We ran PBE calculations in SIESTA for 19 crystals that contain lanthanum. The table gives the resulting minimum optical phonon frequency, volume per atom, density of states near the Fermi level and maximum zone-centre phonon frequency without LO shift for each of them.

```
crystal,structure,min. optical phonon at Γ (cm⁻¹),volume per atom (Å³),DOS within 0.2 eV of the Fermi level (states/eV per atom),"max. phonon at Γ, no LO shift (cm⁻¹)"
La2Co2I,P-6m2,47.80,25.666,0.9,257.58
LaTiSO2,P4/mmm,-127.77,15.388,0.4,437.42
La2ZnAu,P4/mmm,60.82,26.501,0.9,134.67
LaZnSbS,P4/nmm,60.39,25.377,0.1,286.35
CaLa,P4/mmm,104.35,39.276,1.6,145.98
LaAl3Ag2,P6/mmm,84.58,20.276,0.3,367.55
LaZn3Si2,P6/mmm,38.48,18.439,0.5,314.26
La2MgAu2Sn,P3m1,39.06,26.724,1.0,233.95
Li2LaCd,Heusler,83.50,23.287,1.1,320.97
Li2LaIn,Heusler,100.52,23.014,0.3,329.38
La2AgAu4Sn,R-3m,40.27,23.006,0.4,132.97
LaRu2As2,I4/mmm,91.09,19.434,0.5,258.54
Ba3LaPb2,Immm,30.79,43.717,1.0,100.47
LaPd3,Cu3Au type,92.46,18.924,0.2,155.02
LaGa2,P6/mmm,34.06,24.304,0.5,228.45
Li6LaSc,R-3m,27.43,22.965,1.3,344.95
LaB6,Pm-3m,152.05,10.420,0.1,1300.30
LaH2,fluorite,791.31,15.139,0.3,945.78
LaIn3,Cu3Au type,65.80,27.715,0.5,138.02
```

Of all crystals here, Ba3LaPb2 comes out with the lowest maximum zone-centre phonon frequency without LO shift, 100.47 cm⁻¹. At the other end is LaB6, with 1300.30 cm⁻¹. On the whole, a higher maximum zone-centre phonon frequency without LO shift tends to come with a smaller volume per atom. An exception: La2MgAu2Sn has a maximum zone-centre phonon frequency without LO shift of 233.95 cm⁻¹ and La2AgAu4Sn one of 132.97 cm⁻¹, so the maximum zone-centre phonon frequency without LO shift of La2MgAu2Sn is higher. Even so, the volume per atom of La2MgAu2Sn (26.724 Å³) is larger than that of La2AgAu4Sn (23.006 Å³). When a phonon frequency appears with a minus sign, read it as an imaginary frequency. The structure is then not stable in this form.